**Overview of the distance to the site's neighbours, substitution energy and density of states near the Fermi level of indium-doped crystals**

For 7 indium-doped crystals, I calculated the distance to the site's neighbours, substitution energy and density of states near the Fermi level with PBE+D3(BJ) as implemented in the unnamed plane-wave code. The results are collected in the following table.

```
crystal    crystal structure                      defect  mean distance to neighbours (Å)  substitution energy (eV)  DOS within 0.4 eV of the Fermi level (states/eV per atom)
Pt3Se4S2               P-3m1  In-doped, cell of 36 atoms                            2.677                       0.1                                                      0.199
NbSnTe4                 P2/m  In-doped, cell of 24 atoms                            2.988                       0.1                                                      0.527
TiSe2              CdI2 type  In-doped, cell of 27 atoms                            2.705                       3.2                                                      0.350
VMoTeS3                 P3m1  In-doped, cell of 24 atoms                            2.480                       3.8                                                      0.554
TaMoTeS3                P3m1  In-doped, cell of 24 atoms                            2.600                       3.8                                                      0.263
NbW2MoSe8               P3m1  In-doped, cell of 48 atoms                            2.672                       4.2                                                      0.368
NbMoS4                 P-6m2  In-doped, cell of 24 atoms                            2.577                       4.3                                                      0.281
```

The smallest distance to the site's neighbours in this set is that of In-doped VMoTeS3 (2.480 Å), and the largest is that of In-doped NbSnTe4 (2.988 Å). The distance to the site's neighbours and the substitution energy mostly move in opposite directions in this table: a larger distance to the site's neighbours usually goes with a lower substitution energy. This does not hold for In-doped NbW2MoSe8 and In-doped VMoTeS3. Although the distance to the site's neighbours of In-doped NbW2MoSe8 is larger (2.672 Å compared with 2.480 Å), its substitution energy of 4.2 eV is higher than the 3.8 eV of In-doped VMoTeS3. For In-doped Pt3Se4S2 and In-doped NbW2MoSe8 I obtain nearly equal distances to the site's neighbours (2.677 Å and 2.672 Å) but distinctly different substitution energies, namely 0.1 eV and 4.2 eV.

The defects are neutral, and their energies are for atoms exchanged with the pure elements.